### Crystals of four elements: bulk modulus and longitudinal speed of sound

The table below lists bulk modulus and longitudinal speed of sound for 21 crystals of four elements. All values were calculated with PET-OMat-S in UPET.

```
crystal       structure  bulk modulus (GPa)  longitudinal speed of sound (km/s)
CoCuBC             Amm2               204.8                               6.263
CoNi5CuPt    I2_12_12_1               195.3                               5.275
Li2TaNbO6            R3               114.9                               5.933
TaNb3PN3             Pm               264.4                               7.266
ZrNi2IrSi4           Pm               152.1                               5.569
Li2TaAsO6           R-3               160.8                               7.112
AlGa5In2As8          Cm                57.6                               4.513
Ti2Al3PtRu4         R3m               204.0                               6.168
ZnHg8Te6S3         P31m                38.2                               2.821
BaMg2PbSb          Pmm2                33.1                               3.123
VCu3Se3S            R3m                37.3                               3.655
LaGe2BiO6          R-3m                62.2                               4.380
Sc2ZrNbAg4         Pmm2                92.4                               4.153
Zr3Hf3C2N4           Pm               235.5                               6.571
CoNi2PdSi8           Cm               145.4                               6.171
MnFeNiPt           P4mm               178.5                               4.914
Zn3HgSeS3          P3m1                58.4                               4.162
MgCdSi2P4           I-4                72.7                               6.264
Li2Ga2TeSe3        Fmm2                35.0                               3.693
Al2Ga2Se3S3          P1                28.8                               4.008
Ge3Sn2Te4Se          Cm                29.1                               2.947
```

- Crystals with a higher bulk modulus mostly have a higher longitudinal speed of sound as well. It is a tendency, not a strict rule.
- CoNi5CuPt and MgCdSi2P4 go against this. CoNi5CuPt has the higher bulk modulus, 195.3 GPa against 72.7 GPa. Yet its longitudinal speed of sound is lower, 5.275 km/s against 6.264 km/s.
- A further case is ZnHg8Te6S3 next to Al2Ga2Se3S3. The bulk modulus is 38.2 GPa for ZnHg8Te6S3 and 28.8 GPa for Al2Ga2Se3S3, which makes it higher for ZnHg8Te6S3. The longitudinal speed of sound of ZnHg8Te6S3, at 2.821 km/s, is still lower than that of Al2Ga2Se3S3, at 4.008 km/s.
- The mean longitudinal speed of sound is 3.154 km/s for the 3 crystals that contain tellurium. It is 5.306 km/s for all others.